Using Quantum ESPRESSO with PBE, we computed the mean nearest-neighbour distance and electron affinity of 16 films with (001) faces. The table gives the values.

```
crystal       crystal structure                     film  mean nearest-neighbour distance (Å)  electron affinity (eV)
BiAsO4(001)              I4_1/a                   11.9 Å                               1.8523                     4.8
Al4GeO8(001)               C2/m                   22.8 Å                               1.8075                     4.6
ZrHfO4(001)              P2_1/c                    5.4 Å                               1.9725                     3.2
SrS(001)                      –  12 Å, Sr at the surface                               2.9866                     2.0
YVO4(001)                I4_1/a                    5.7 Å                               1.8130                     4.2
ScN(001)                      –  14 Å, Sc at the surface                               2.2091                     3.6
ZrTiO4(001)                P2/c                   10.3 Å                               1.9355                     3.8
LaAsO3(001)              P2_1/m                    6.1 Å                               1.9434                     2.0
BaO2(001)                I4/mmm                    6.9 Å                               1.9013                     1.8
HfO2(001)              I4_1/amd                    7.9 Å                               2.0679                     2.1
TaNO(001)                  C2/m                   12.9 Å                               1.9468                     4.3
Sc4InN5(001)               I4/m                    4.5 Å                               2.1651                     2.4
LiInO2(001)            I4_1/amd                    7.1 Å                               2.1847                     4.4
HfTiO4(001)                C2/m                   19.6 Å                               1.9106                     3.5
ZnAs(001)                  Pbca                    3.8 Å                               2.3867                     3.6
OsS2(001)                  Pa-3                   11.3 Å                               2.2794                     4.6
```

No clear trend linked the mean nearest-neighbour distance to the electron affinity in this set of crystals.